The defect formation energy and maximum shift of a host atom of 17 nitrogen interstitials were calculated with SevenNet-l3i5 by means of SevenNet. The values are reported in the table below.

| crystal | crystal structure | defect | defect formation energy (eV) | max. shift of a host atom (Å) |
|---|---|---|---|---|
| Au | fcc | N interstitial, cell of 28 atoms | 3.602 | 0.3 |
| Zr2Hf2C3N | R-3m | N interstitial, cell of 33 atoms | 2.066 | 0.2 |
| HfTa4C5 | C2/m | N interstitial, cell of 31 atoms | 3.233 | 0.4 |
| MoB2 | R-3m | N interstitial, cell of 25 atoms | 1.921 | 0.3 |
| ZrGe5N8 | R-3m | N interstitial, cell of 29 atoms | 2.139 | 0.5 |
| ZrO2 | P4_2/mnm | N interstitial, cell of 25 atoms | 4.162 | 0.8 |
| BN | zinc blende | N interstitial, cell of 55 atoms | 9.630 | 0.6 |
| AlGa3In4N8 | P-4 | N interstitial, cell of 33 atoms | 2.839 | 0.6 |
| TiCrC2 | R-3m | N interstitial, cell of 29 atoms | 2.772 | 0.4 |
| NiS | NiAs type | N interstitial, cell of 37 atoms | 1.622 | 0.9 |
| Ti2N | P4_2/mnm | N interstitial, cell of 25 atoms | 2.400 | 0.1 |
| ZrHfN2 | P-3m1 | N interstitial, cell of 33 atoms | 2.386 | 0.7 |
| NbW2C2N | P3m1 | N interstitial, cell of 25 atoms | 2.168 | 0.6 |
| YSc2Al3N6 | C2 | N interstitial, cell of 37 atoms | 0.849 | 0.7 |
| NbN | WC type | N interstitial, −0.5% biaxial strain in the (0001) plane, cell of 37 atoms | 5.349 | 0.6 |
| Rh | fcc | N interstitial, cell of 28 atoms | 1.745 | 0.1 |
| Al5Ni2 | P6_3/mmc | N interstitial, cell of 29 atoms | −0.670 | 0.1 |

For these crystals, knowledge of the defect formation energy gives no clear indication of the maximum shift of a host atom. At one end of the range lies the N interstitial in BN, with a defect formation energy of 9.630 eV, and at the other end lies the N interstitial in Al5Ni2, with a defect formation energy of −0.670 eV. The 3 crystals that contain aluminium have a mean defect formation energy of 1.006 eV, while the mean for the remaining crystals is 3.228 eV. The comparison of the N interstitial in Ti2N with the N interstitial in ZrHfN2 is instructive. With a defect formation energy of 2.400 eV and 2.386 eV, respectively, the two are almost alike in this respect, but their maximum shifts of a host atom of 0.1 Å and 0.7 Å are clearly distinct.

All defects are taken to be neutral. Their energies are given for atoms exchanged with the pure elements.